The table lists 8 point defects in crystals that contain gold with their distance to the site's neighbours, density of states near the Fermi level and substitution energy. All values were calculated with PBEsol in the unnamed code.

| crystal | crystal structure | defect | mean distance to neighbours (Å) | DOS within 0.4 eV of the Fermi level (states/eV per atom) | substitution energy (eV) |
|---|---|---|---|---|---|
| LaAu | Cmcm | Cu-doped, −0.5% biaxial strain in the (001) plane, cell of 24 atoms | 3.0837 | 0.850 | 1.40 |
| TiAu | P4/nmm | Zn-doped, cell of 32 atoms | 2.9427 | 0.587 | 0.48 |
| Au2PdSn3 | R-3c | Ag-doped, cell of 24 atoms | 2.8512 | 0.358 | 1.03 |
| Ti2CuAuSi4 | P-4m2 | Ta-doped, cell of 32 atoms | 2.7873 | 0.404 | 0.33 |
| AuSn | Cmcm | As-doped, −1.5% biaxial strain in the (11-20) plane, cell of 32 atoms | 2.7847 | 0.358 | 0.70 |
| CuAu | P4/mmm | Pt-doped, cell of 32 atoms | 2.6986 | 0.278 | −0.26 |
| AuSnSb | P2_13 | S-doped, cell of 24 atoms | 2.6473 | 0.381 | −0.12 |
| Ba3Zn2Au2P4 | P-3m1 | Cu-doped, cell of 44 atoms | 2.4958 | 0.134 | 0.37 |

Crystals with a higher substitution energy mostly have a larger distance to the site's neighbours as well. This is a tendency, and exceptions occur. Cu-doped Ba3Zn2Au2P4 and Pt-doped CuAu form an exception. The substitution energy of Cu-doped Ba3Zn2Au2P4 is 0.37 eV, against −0.26 eV for Pt-doped CuAu. The distance to the site's neighbours of Cu-doped Ba3Zn2Au2P4 is 2.4958 Å, which is smaller than the 2.6986 Å of Pt-doped CuAu. Among these crystals, the substitution energy is highest for Cu-doped LaAu (1.40 eV). It is lowest for Pt-doped CuAu (−0.26 eV). The pure elements serve as the source and sink of exchanged atoms. All defects are neutral.